# Crystals with the fluorite structure compared by Poisson's ratio, density and elastic constant C44

For 10 crystals with the fluorite structure, the Poisson's ratio, density and elastic constant C44 below were calculated with PBEsol in VASP 6.6.1.

| crystal | Poisson's ratio | density (g/cm³) | C44 (GPa) |
|---|---|---|---|
| BaH2 | 0.26 | 3.7 | 19.86 |
| SrBr2 | 0.34 | 4.2 | 6.64 |
| CaCl2 | 0.35 | 2.5 | 6.90 |
| SbO2 | 0.35 | 7.1 | 39.01 |
| CoGe2 | 0.37 | 7.8 | 42.56 |
| PtPb2 | 0.41 | 13.4 | 10.40 |
| CoRh2 | 0.41 | 10.1 | 30.18 |
| CuSn2 | 0.42 | 7.6 | 5.99 |
| SiPb2 | 0.44 | 8.6 | 3.81 |
| CoAg2 | 0.45 | 8.9 | 11.72 |

As a tendency, the Poisson's ratio is higher where the density is higher. Compare PtPb2 and SiPb2: PtPb2 has the higher density (13.4 g/cm³, 8.6 g/cm³), but the lower Poisson's ratio (0.41, 0.44). The density ranges from 2.5 g/cm³ for CaCl2 to 13.4 g/cm³ for PtPb2.